Calculated density and mean nearest-neighbour distance of crystals of three elements

Here we look at 10 crystals of three elements. For each one, PBEsol calculations in the unnamed plane-wave code gave the density and mean nearest-neighbour distance shown in the table.

| crystal | density (g/cm³) | mean nearest-neighbour distance (Å) |
|---|---|---|
| Hf4BN3 (Pm-3m) | 13.394 | 2.2820 |
| ThAu2Ge2 (P4/nmm) | 12.730 | 2.6838 |
| EuAu2Sn (Heusler) | 12.708 | 3.0439 |
| PdIrGe2 (P2_1) | 12.443 | 2.5791 |
| Nb6AlIr (Pm-3) | 9.593 | 2.6078 |
| Ni4SiGe (Pmn2_1) | 8.407 | 2.3227 |
| In2AuSb3 (Cm) | 6.739 | 2.7078 |
| CrAg2O4 (Cmcm) | 5.853 | 1.8240 |
| Ge2TeS (Pmmn) | 5.611 | 2.6987 |
| TiGeO4 (I4_1/a) | 5.438 | 1.8165 |

Knowing the mean nearest-neighbour distance of a crystal here tells you little about its density.